## Films with (110) faces: work function and density of states near the Fermi level

For 10 films with (110) faces I have put together the work function and density of states near the Fermi level below. None of these numbers are measured. They come from LDA calculations run in GPAW 26.7.0. Before these calculations, the structures were relaxed with PBE, which is a different method from the one used for the values here.

```json
[
  {"crystal": "MgHgS2(110)", "crystal structure": "P4/mmm", "film": "13.6 Å", "work function (eV)": 5.2, "DOS within 0.2 eV of the Fermi level (states/eV per atom)": 0.22},
  {"crystal": "HfNbC2(110)", "crystal structure": "P4/mmm", "film": "9.1 Å", "work function (eV)": 3.9, "DOS within 0.2 eV of the Fermi level (states/eV per atom)": 0.24},
  {"crystal": "TiC(110)", "crystal structure": "rock salt", "film": "15.3 Å", "work function (eV)": 4.3, "DOS within 0.2 eV of the Fermi level (states/eV per atom)": 0.33},
  {"crystal": "PdBi2(110)", "crystal structure": "C2/m", "film": "8.2 Å", "work function (eV)": 4.4, "DOS within 0.2 eV of the Fermi level (states/eV per atom)": 0.49},
  {"crystal": "Sn(110)", "crystal structure": "I4_1/amd", "film": "10.5 Å", "work function (eV)": 4.4, "DOS within 0.2 eV of the Fermi level (states/eV per atom)": 0.56},
  {"crystal": "Al3Rh(110)", "crystal structure": "P4/mmm", "film": "4.0 Å", "work function (eV)": 4.6, "DOS within 0.2 eV of the Fermi level (states/eV per atom)": 0.61},
  {"crystal": "FeCo(110)", "crystal structure": "CsCl type", "film": "4.0 Å", "work function (eV)": 4.0, "DOS within 0.2 eV of the Fermi level (states/eV per atom)": 0.69},
  {"crystal": "Ta5Al4Ni6(110)", "crystal structure": "–", "film": "11 Å, Al at the surface", "work function (eV)": 4.3, "DOS within 0.2 eV of the Fermi level (states/eV per atom)": 0.77},
  {"crystal": "Co(110)", "crystal structure": "fcc", "film": "6.2 Å", "work function (eV)": 3.9, "DOS within 0.2 eV of the Fermi level (states/eV per atom)": 1.28},
  {"crystal": "Nb(110)", "crystal structure": "bcc", "film": "4.7 Å", "work function (eV)": 4.7, "DOS within 0.2 eV of the Fermi level (states/eV per atom)": 1.40}
]
```

If you sort the crystals by density of states near the Fermi level, the work function jumps around without any clear trend.